### Silicon-doped crystals: change in volume per atom and distance to the site's neighbours

The table below lists change in volume per atom and distance to the site's neighbours for 9 silicon-doped crystals. All values were calculated with SevenNet-l3i5 in SevenNet.

\begin{tabular}{lrrrr}
\hline
crystal & crystal structure & defect & change in volume (\%) & mean distance to neighbours (Å) \\
\hline
Tl3AsO4 & P6\_3 & Si-doped, cell of 32 atoms & -2.3 & 1.6599 \\
Mo2C & P-31m & Si-doped, cell of 27 atoms & 3.3 & 2.3911 \\
GaInSb2 & P-4m2 & Si-doped, cell of 32 atoms & 0.0 & 2.6219 \\
ZrHf3O8 & Pmm2 & Si-doped, cell of 24 atoms & -1.6 & 1.6961 \\
GaAlN2 & P-4m2 & Si-doped, cell of 32 atoms & -0.7 & 1.7866 \\
Ba2SnO4 & I4/mmm & Si-doped, cell of 35 atoms & -3.3 & 1.8832 \\
AlInSbP & Cm & Si-doped, cell of 24 atoms & -0.4 & 2.4447 \\
Zn3Al2SnO8 & Cm & Si-doped, cell of 28 atoms & -0.5 & 1.7787 \\
LaB5C & P4mm & Si-doped, cell of 28 atoms & 4.4 & 1.8995 \\
\hline
\end{tabular}

Crystals with a larger distance to the site's neighbours mostly have a larger change in volume per atom as well. It is a tendency, not a strict rule. Against this, Si-doped GaInSb2 has a larger distance to the site's neighbours than Si-doped LaB5C (2.6219 Å against 1.8995 Å). Its change in volume per atom, 0.0 %, is smaller than that of Si-doped LaB5C, 4.4 %. Similar distance to the site's neighbours doesn't mean similar change in volume per atom here. Si-doped Ba2SnO4 and Si-doped LaB5C have 1.8832 Å and 1.8995 Å for the first, and -3.3 % and 4.4 % for the second.